**Effective electron mass and minimum optical phonon frequency across crystals that contain zinc**

The table holds calculated effective electron mass and minimum optical phonon frequency for 17 crystals that contain zinc. All runs used r2SCAN in the unnamed code.

| crystal | structure | electron mass (mₑ) | min. optical phonon at Γ (cm⁻¹) |
|---|---|---|---|
| KZnF3 | cubic perovskite | 0.459 | 131.89 |
| MgZn4O5 | C2/m | 0.246 | 126.89 |
| Zn2SiGeP4 | I-4 | 0.507 | 105.55 |
| Zn3BeSeS3 | R3m | 0.262 | 89.72 |
| ZnAlGaSe4 | I-4 | 0.196 | 82.85 |
| Zn2GaIn3O8 | R-3m | 0.222 | 81.56 |
| Mg3ZnSe4 | Cmmm | 0.241 | 53.74 |
| Mg2Zn2CdS5 | Imm2 | 0.235 | 49.97 |
| Zn2TeSe | P3m1 | 0.131 | 47.45 |
| Zn3HgSeS3 | R3m | 0.141 | 44.09 |
| ScZnAsSe | R3m | 0.204 | 44.07 |
| ZnAg2SiSe2S2 | C2 | 0.183 | 43.50 |
| Zn3CdSe2S2 | R3m | 0.148 | 37.67 |
| Mg2Zn2CdTe5 | Imm2 | 0.149 | 33.34 |
| CaZn5O6 | P3m1 | 0.244 | 27.77 |
| ZnHgS2 | P6_3mc | 0.105 | 23.43 |
| Zn2CdTe3 | P6_3mc | 0.106 | 21.50 |

The largest effective electron mass in the table belongs to Zn2SiGeP4, at 0.507 mₑ, and the smallest to ZnHgS2, at 0.105 mₑ. As a rule, the minimum optical phonon frequency is higher where the effective electron mass is larger, with some exceptions.

CaZn5O6 and Zn2TeSe do not fit the tendency. With 0.244 mₑ against 0.131 mₑ, CaZn5O6 has the larger effective electron mass, while its minimum optical phonon frequency of 27.77 cm⁻¹ is lower than the 47.45 cm⁻¹ of Zn2TeSe. The 3 crystals that contain tellurium have a mean effective electron mass of 0.129 mₑ. The others average 0.242 mₑ.